The table lists maximum shift of a host atom, density of states near the Fermi level and outward shift of the neighbours for 15 tin vacancies, calculated with r2SCAN in the unnamed code.

<table>
<tr><th>crystal</th><th>crystal structure</th><th>defect</th><th>max. shift of a host atom (Å)</th><th>DOS within 0.4 eV of the Fermi level (states/eV per atom)</th><th>mean outward shift of neighbours (Å)</th></tr>
<tr><td>Si5Ge3Sn6</td><td>Cm</td><td>Sn vacancy (site 6 of 6), cell of 27 atoms</td><td>2.499</td><td>0.233</td><td>−0.67</td></tr>
<tr><td>Si3Sn</td><td>C2</td><td>Sn vacancy, cell of 31 atoms</td><td>1.875</td><td>0.162</td><td>−0.73</td></tr>
<tr><td>Si5GeSnPb</td><td>Cm</td><td>Sn vacancy, cell of 31 atoms</td><td>1.441</td><td>0.232</td><td>−0.48</td></tr>
<tr><td>SnTe2</td><td>Fd-3m</td><td>Sn vacancy, cell of 23 atoms</td><td>1.387</td><td>0.452</td><td>−0.39</td></tr>
<tr><td>GeSn</td><td>Pmma</td><td>Sn vacancy, cell of 31 atoms</td><td>0.582</td><td>0.213</td><td>−0.42</td></tr>
<tr><td>AgSnBi</td><td>R-3m</td><td>Sn vacancy, cell of 23 atoms</td><td>0.312</td><td>0.273</td><td>−0.17</td></tr>
<tr><td>Cu3Sn</td><td>P6_3/mmc</td><td>Sn vacancy, cell of 23 atoms</td><td>0.161</td><td>0.263</td><td>−0.07</td></tr>
<tr><td>La5Sn3</td><td>P6_3/mcm</td><td>Sn vacancy, cell of 31 atoms</td><td>0.137</td><td>1.019</td><td>0.03</td></tr>
<tr><td>Pt3Sn4</td><td>R-3m</td><td>Sn vacancy (6-fold site), cell of 27 atoms</td><td>0.122</td><td>0.341</td><td>0.09</td></tr>
<tr><td>Sn4As3</td><td>R-3m</td><td>Sn vacancy (6-fold site), cell of 27 atoms</td><td>0.118</td><td>0.328</td><td>0.06</td></tr>
<tr><td>CuAg11Sn4</td><td>Fmm2</td><td>Sn vacancy (site 1 of 2), cell of 31 atoms</td><td>0.112</td><td>0.264</td><td>−0.05</td></tr>
<tr><td>CuAu5Sn6</td><td>P-3m1</td><td>Sn vacancy (site 3 of 3), cell of 35 atoms</td><td>0.078</td><td>0.342</td><td>0.02</td></tr>
<tr><td>CuAuSn2</td><td>P3m1</td><td>Sn vacancy (site 2 of 6), cell of 35 atoms</td><td>0.058</td><td>0.345</td><td>−0.04</td></tr>
<tr><td>Pd5GeSn</td><td>P4/mmm</td><td>Sn vacancy, cell of 27 atoms</td><td>0.056</td><td>0.364</td><td>−0.02</td></tr>
<tr><td>Mg3Sn</td><td>P6_3/mmc</td><td>Sn vacancy, cell of 23 atoms</td><td>0.051</td><td>0.391</td><td>−0.03</td></tr>
</table>

In most pairs of crystals, the one with the larger outward shift of the neighbours has the smaller maximum shift of a host atom. The tendency does not hold for the Sn vacancy in Pt3Sn4 and the Sn vacancy in Mg3Sn. Although the outward shift of the neighbours of the Sn vacancy in Pt3Sn4 is larger (0.09 Å compared with −0.03 Å), its maximum shift of a host atom of 0.122 Å is larger than the 0.051 Å of the Sn vacancy in Mg3Sn. Of the crystals in the table, 3 contain silicon. Their mean outward shift of the neighbours is −0.63 Å, against −0.08 Å for the others.